**The Young's modulus, band gap and elastic constant C13 of crystals that contain oxygen compared**

For this exercise we take 6 crystals that contain oxygen and tabulate their Young's modulus, band gap and elastic constant C13, values that were calculated with PBEsol using VASP 6.6.1.

\begin{tabular}{lrrr}
\hline
crystal & Young's modulus (GPa) & band gap (eV) & C13 (GPa) \\
\hline
InAuO2 (R-3m) & 94 & 0.0 & 114.56 \\
MgZn2Cd3O6 (P31m) & 69 & 0.3 & 100.39 \\
RbNbO3 (P4mm) & 79 & 1.6 & 48.13 \\
GaAgO2 (P6\_3/mmc) & 134 & 0.7 & 84.02 \\
NbAsO5 (P4/nmm) & 137 & 3.3 & 62.20 \\
Ba2NbFeO6 (P4/mmm) & 223 & 0.0 & 90.28 \\
\hline
\end{tabular}

- For the 3 crystals that contain niobium, the band gap averages 1.6 eV, whereas the remaining crystals have a mean of 0.3 eV.
- Broadly speaking, the crystals with a larger band gap are those with a lower elastic constant C13, though the link is a tendency rather than a rule.
- MgZn2Cd3O6 and Ba2NbFeO6 go against this tendency. MgZn2Cd3O6 has the larger band gap (0.3 eV against 0.0 eV), yet its elastic constant C13 is higher: 100.39 GPa against 90.28 GPa.